**The defect formation energy, maximum shift of a host atom and outward shift of the neighbours of point defects in crystals that contain germanium**

For 7 point defects in crystals that contain germanium, the table gives the defect formation energy, maximum shift of a host atom and outward shift of the neighbours as calculated with PET-MAD-S 1.6. The calculations were run in UPET 0.3.1.

```
crystal	crystal structure	defect	defect formation energy (eV)	max. shift of a host atom (Å)	mean outward shift of neighbours (Å)
Hf2V2SiGe	P4mm	Si-on-Ge antisite, cell of 24 atoms	-0.3	0.0	-0.02
SiGe	Pmna	Si-on-Ge antisite, −3% biaxial strain in the (001) plane, cell of 32 atoms	-0.1	0.0	-0.04
GeSn2C	P-4m2	Sn-on-Ge antisite, cell of 32 atoms	0.7	0.1	0.13
WMoSi2Ge2	Cmmm	Ge vacancy, cell of 35 atoms	0.9	0.2	-0.06
LaTiGe2	Cmcm	La-on-Ti antisite, cell of 32 atoms	1.4	0.3	0.16
NbGe2	P6_222	Ge-on-Nb antisite, cell of 27 atoms	2.9	0.3	0.06
Si2GeSn	Pmm2	Ge vacancy, cell of 31 atoms	2.3	0.5	-0.27
```

There is no clear connection here between the maximum shift of a host atom and the outward shift of the neighbours.

Each defect is treated as neutral, and its energy is taken with the pure elements as the source and destination of the exchanged atoms.